### Crystals that contain chlorine: elastic constant C12 and shear modulus

The elastic constant C12 and shear modulus of 14 crystals that contain chlorine were calculated with PET-MAD-S 1.6 in UPET, and the results are collected in the following table.

| crystal | C12 (GPa) | shear modulus (GPa) |
|---|---|---|
| Zr2Ge2PCl (P4mm) | 76.9 | 67 |
| LiCuBrCl (P3m1) | 34.8 | 10 |
| BaClF (P4/nmm) | 23.1 | 20 |
| In7CCl12 (R-3) | 16.8 | 9 |
| BaSrCl2F2 (R-3m) | 31.6 | 8 |
| K2AgWCl6 (Fm-3m) | 19.7 | 10 |
| LuYCl6 (Fm-3m) | 7.2 | 17 |
| Cs2NaSbCl6 (Fm-3m) | 9.8 | 12 |
| Ag4AsCl (R-3m) | 43.0 | 7 |
| Cs2SnPbCl6 (Fm-3m) | 10.5 | 10 |
| BaPbCl2F2 (R-3m) | 37.6 | 8 |
| Cd2AsCl (P3m1) | 41.5 | 10 |
| KClF4 (I4/mcm) | 14.7 | 9 |
| Cs4TiSnCl12 (P4/mmm) | 4.5 | 6 |

No clear relation between elastic constant C12 and shear modulus is apparent in this table. The highest shear modulus in the table belongs to Zr2Ge2PCl (67 GPa), the lowest shear modulus to Cs4TiSnCl12 (6 GPa).